This table lists the mean nearest-neighbour distance and surface energy of 10 films that contain arsenic, which I calculated with PET-OMat-S in UPET 0.3.1.

| crystal | crystal structure | film | mean nearest-neighbour distance (Å) | surface energy (J/m²) |
|---|---|---|---|---|
| LaNi2As2(101) | I4/mmm | 11.4 Å | 2.475 | 0.84 |
| AlInSbAs(11-20) | R3m | 8.6 Å | 2.593 | 0.34 |
| GaAlAs2(100) | Pmn2_1 | 8.1 Å | 2.454 | 0.56 |
| In3Sb2As(100) | I-4m2 | 6.8 Å | 2.779 | 0.39 |
| Mn2AgPdAs2(001) | P-4m2 | 13.0 Å | 2.684 | 0.54 |
| AlAs(110) | zinc blende | 10.1 Å | 2.461 | 0.71 |
| B5SbAs4(11-20) | R3m | 6.9 Å | 2.060 | 1.28 |
| SrNi2As2(101) | I4/mmm | 3.8 Å | 2.447 | 0.60 |
| GaIn3As2P2(010) | Cm | 8.3 Å | 2.499 | 0.51 |
| CsRb4Ca2As3(100) | I4/mmm | 10.9 Å | 3.329 | 0.18 |

Of all the crystals here, B5SbAs4(11-20) has the highest surface energy (1.28 J/m²) and CsRb4Ca2As3(100) the lowest surface energy (0.18 J/m²). Most crystals with a higher surface energy come out with a smaller mean nearest-neighbour distance. This does not hold for LaNi2As2(101) and GaAlAs2(100): LaNi2As2(101) has the higher surface energy of the two, 0.84 J/m² against 0.56 J/m², and still the larger mean nearest-neighbour distance, 2.475 Å against 2.454 Å.